**Computed bulk modulus, longitudinal speed of sound and Poisson's ratio across crystals that contain mercury**

For 9 crystals that contain mercury, we calculated the bulk modulus, longitudinal speed of sound and Poisson's ratio with PET-OMAD-S as implemented in UPET 0.3.1.

```json
[
  {"crystal": "Sr2Hg (I4/mmm)", "bulk modulus (GPa)": 21, "longitudinal speed of sound (km/s)": 2.6, "Poisson's ratio": 0.2292},
  {"crystal": "HgSnTeS (Pmm2)", "bulk modulus (GPa)": 32, "longitudinal speed of sound (km/s)": 2.7, "Poisson's ratio": 0.2698},
  {"crystal": "ZnHg2Te3 (I-4m2)", "bulk modulus (GPa)": 43, "longitudinal speed of sound (km/s)": 2.9, "Poisson's ratio": 0.3454},
  {"crystal": "KHgS (C2/m)", "bulk modulus (GPa)": 29, "longitudinal speed of sound (km/s)": 2.8, "Poisson's ratio": 0.3456},
  {"crystal": "HgTe (rock salt)", "bulk modulus (GPa)": 48, "longitudinal speed of sound (km/s)": 2.6, "Poisson's ratio": 0.3484},
  {"crystal": "ZnCd3Hg4Te8 (Cm)", "bulk modulus (GPa)": 41, "longitudinal speed of sound (km/s)": 2.9, "Poisson's ratio": 0.3555},
  {"crystal": "Mg4ZnHgSe2S4 (Cm)", "bulk modulus (GPa)": 55, "longitudinal speed of sound (km/s)": 4.5, "Poisson's ratio": 0.3631},
  {"crystal": "KHgCl3 (cubic perovskite)", "bulk modulus (GPa)": 34, "longitudinal speed of sound (km/s)": 3.4, "Poisson's ratio": 0.3710},
  {"crystal": "HgTe (NiAs type)", "bulk modulus (GPa)": 52, "longitudinal speed of sound (km/s)": 2.4, "Poisson's ratio": 0.4511}
]
```

In most cases, the crystals with the higher bulk modulus also have the higher Poisson's ratio. HgTe (rock salt) and KHgCl3 run against this tendency. HgTe (rock salt) has the higher bulk modulus of the two (48 GPa against 34 GPa), yet its Poisson's ratio is lower (0.3484 against 0.3710). Of all crystals listed, HgTe (NiAs type) has the highest Poisson's ratio (0.4511), while Sr2Hg has the lowest Poisson's ratio (0.2292). The calculations say nothing about whether each of these crystals can be made. Several exist only on paper.